## Computed mean nearest-neighbour distance and density of selected crystals that contain hafnium

The following entries cover 19 crystals that contain hafnium. Their mean nearest-neighbour distance and density are calculated values, obtained with PBE+U in the unnamed code. Unlike the other columns, the mean atomic mass comes from the formula rather than from the calculations.

| crystal | mean atomic mass (u) | mean nearest-neighbour distance (Å) | density (g/cm³) |
|---|---|---|---|
| HfTi3O8 (I-42m) | 38 | 1.917 | 5.90 |
| Zr2HfSiO8 (Cmm2) | 43 | 1.939 | 6.14 |
| Sr2ZrHfO6 (P4/mmm) | 54 | 2.250 | 6.23 |
| HfTiO4 (P-42_1m) | 48 | 1.996 | 6.81 |
| Ba2HfTiO6 (Pmm2) | 60 | 2.156 | 7.01 |
| SrCaHf2O6 (Cmmm) | 58 | 2.182 | 7.06 |
| Ba2HfTiO6 (P4/mmm) | 60 | 2.196 | 7.07 |
| ZrHfO4 (P-42_1m) | 56 | 2.106 | 7.12 |
| HfTiO4 (I4_1/a) | 48 | 1.914 | 7.35 |
| Ba2HfNbO6 (P4/mmm) | 64 | 2.243 | 7.38 |
| La2HfPbO6 (R-3) | 76 | 2.206 | 7.57 |
| HfGeO4 (Cmmm) | 53 | 1.960 | 7.70 |
| HfGeO4 (P-42_1m) | 53 | 1.953 | 7.72 |
| HfSnO4 (P-42_1m) | 60 | 2.094 | 7.84 |
| HfGeO4 (P-4m2) | 53 | 1.955 | 7.97 |
| ZrHfO4 (P-4m2) | 56 | 2.073 | 8.05 |
| Hf3TiO8 (I-42m) | 59 | 1.990 | 8.79 |
| Hf3GeO8 (P4/mmm) | 61 | 2.179 | 9.50 |
| HfO2 (P4_2/nmc) | 70 | 2.069 | 10.22 |

In this table the largest mean nearest-neighbour distance belongs to Sr2ZrHfO6 (2.250 Å) and the smallest to HfTiO4 (I4_1/a) (1.914 Å). As a rule, though not without exceptions, the crystals whose mean nearest-neighbour distance is larger also have the higher mean atomic mass. The tendency does not hold for Sr2ZrHfO6 and HfO2. With a mean nearest-neighbour distance of 2.250 Å, Sr2ZrHfO6 exceeds HfO2 (2.069 Å), while its mean atomic mass of 54 u is lower than the 70 u of HfO2. With a mean nearest-neighbour distance of 2.196 Å, Ba2HfTiO6 (P4/mmm) nearly matches La2HfPbO6 (2.206 Å). Its mean atomic mass of 60 u, however, is clearly different from the 76 u of La2HfPbO6.